Data brief: density and band gap of crystals that contain oxygen

Below are density and band gap of 14 crystals that contain oxygen. None of the values is measured. They were computed in the unnamed code with PBEsol. Unlike the other columns, the mean atomic mass is taken from the formula.

```
crystal    structure  density (g/cm³)  mean atomic mass (u)  band gap (eV)
BaScBO3F2      P-62c             4.55                    35          5.107
Sr3LiSbO6       R-3c             5.30                    44          3.356
HfTiPb2O6        R3m             9.29                    74          2.586
TaGaO4         I-4m2             7.15                    52          2.493
NaMnPO4         Pnma             3.48                    25          1.938
LiNbMnO4      P4_322             4.60                    31          0.835
LiCuO           Cmcm             3.83                    29          0.820
Ni3TeO6           R3             6.50                    40          0.203
W2Se3O3         Cmm2             5.15                    82          0.000
AlRuBi2O6     P4/mmm             9.37                    64          0.000
VWO4            Cmmm             7.97                    50          0.000
FeCO3           R-3c             4.10                    23          0.000
La2AlFeO6      Fm-3m             7.09                    46          0.000
MnO         wurtzite             4.44                    35          0.000
```

There is no clear pattern between the mean atomic mass and the band gap in this data.

These calculations do not show whether all of these crystals can be made. Some exist only on paper.